For 10 crystals that contain indium we calculated the maximum zone-centre phonon frequency without LO shift and mean nearest-neighbour distance with MACE-MPA-0, using MACE. The results are collected in the table below.

```
crystal             max. phonon at Γ, no LO shift (cm⁻¹)  mean nearest-neighbour distance (Å)
In5Sn (R32)                                        94.15                                 3.37
AlIn3 (Cu3Au type)                                137.97                                 3.26
InPt3 (Cu3Au type)                                162.39                                 2.87
Eu3In4Pt4 (I-43m)                                 221.52                                 2.81
GaIn5Sb3As3 (Cm)                                  203.65                                 2.70
InAgGeSe4 (I-4)                                   233.09                                 2.48
Al2GaIn2P5 (Cm)                                   414.83                                 2.42
In6PN5 (Cm)                                       518.30                                 2.21
ScGa3In2N6 (P31m)                                 641.48                                 2.01
Al2GaInO6 (P-3m1)                                 703.80                                 1.93
```

Sorting by mean nearest-neighbour distance and by maximum zone-centre phonon frequency without LO shift gives broadly opposite orders, since crystals with a larger mean nearest-neighbour distance tend to have a lower maximum zone-centre phonon frequency without LO shift. A counterexample: Eu3In4Pt4 (mean nearest-neighbour distance 2.81 Å, maximum zone-centre phonon frequency without LO shift 221.52 cm⁻¹) and GaIn5Sb3As3 (mean nearest-neighbour distance 2.70 Å, maximum zone-centre phonon frequency without LO shift 203.65 cm⁻¹). The mean nearest-neighbour distance of Eu3In4Pt4 is larger, yet its maximum zone-centre phonon frequency without LO shift is higher.